# Crystals that contain tungsten: density of states near the Fermi level, density and volume per atom

I calculated the density of states near the Fermi level, density and volume per atom for 10 crystals that contain tungsten with WC, using SIESTA, and put the results in the table below. The values for mean atomic mass follow from the formula alone and weren't calculated.

| crystal | structure | mean atomic mass (u) | DOS within 0.2 eV of the Fermi level (states/eV per atom) | density (g/cm³) | volume per atom (Å³) |
|---|---|---|---|---|---|
| VWO4 | Cmmm | 49.8 | 0.5 | 7.88 | 10.5 |
| ReWO6 | P4/mmm | 58.3 | 0.2 | 7.13 | 13.6 |
| TiNbW2C4 | Pmm2 | 69.6 | 0.7 | 10.79 | 10.7 |
| WMoN2 | Pmc2_1 | 77.0 | 0.4 | 12.74 | 10.0 |
| ZrAlWC | P6_3mc | 78.5 | 0.5 | 8.79 | 14.8 |
| ZrWSiN | R3m | 79.3 | 0.6 | 9.32 | 14.1 |
| W2Mo5 | C2/m | 121.1 | 0.6 | 12.89 | 15.6 |
| TaWN | P3m1 | 126.3 | 0.6 | 16.45 | 12.7 |
| ZrWTe8 | P422 | 129.6 | 0.3 | 7.27 | 29.6 |
| Ag3W5 | C2/m | 155.4 | 0.7 | 15.91 | 16.2 |

The volume per atom ranges from 10.0 Å³ for WMoN2 up to 29.6 Å³ for ZrWTe8. Broadly, the crystals with a larger volume per atom are the ones with a higher mean atomic mass, though there are exceptions. A case that breaks the pattern is ZrAlWC. Its volume per atom is larger than that of TaWN (14.8 Å³ vs. 12.7 Å³), and still its mean atomic mass is lower, 78.5 u against 126.3 u for TaWN. For the 3 crystals that contain zirconium, the mean volume per atom is 19.5 Å³. For all the others it is 12.8 Å³.